# Crystals that contain vanadium: elastic constant C11, c-axis Drude plasma energy and c-axis product of resistivity and mean free path

Calculated data: elastic constant C11, c-axis Drude plasma energy and c-axis product of resistivity and mean free path of 12 crystals that contain vanadium. Method: r2SCAN. Program: unnamed code.

| crystal | structure | C11 (GPa) | c-axis Drude plasma energy (eV) | c-axis product of resistivity and mean free path (×10⁻¹⁶ Ω m²) |
|---|---|---|---|---|
| TaVMoC2 | R3m | 476.94 | 6.23 | 7.0 |
| TiVC2 | P4/mmm | 565.31 | 5.78 | 7.9 |
| VWC2 | P-3m1 | 559.05 | 4.96 | 8.0 |
| ZrV2C3 | I4/mmm | 495.59 | 5.13 | 8.3 |
| TaVN | P3m1 | 480.12 | 5.63 | 9.0 |
| TiVCN | P3m1 | 561.90 | 3.80 | 13.9 |
| TaVN2 | P-6m2 | 648.25 | 3.00 | 19.5 |
| TaVMoP3 | P3m1 | 313.94 | 2.96 | 26.0 |
| NbVCS | R3m | 270.15 | 2.31 | 26.8 |
| VWSi4 | P4/mmm | 353.23 | 2.70 | 30.6 |
| VWC | I-4m2 | 572.31 | 2.16 | 31.3 |
| Ta2VN3 | P-6 | 527.36 | 2.74 | 35.8 |

There is no clear link between elastic constant C11 and c-axis Drude plasma energy here. TiVCN and VWC have nearly the same elastic constant C11, 561.90 GPa and 572.31 GPa. Their c-axis Drude plasma energy differs clearly: 3.80 eV for TiVCN, 2.16 eV for VWC. For elastic constant C11, the top value is 648.25 GPa, for TaVN2. The bottom value is 270.15 GPa, for NbVCS. Crystals that contain nitrogen number 4. On average their elastic constant C11 is 554.41 GPa. For the remaining crystals it is 450.81 GPa.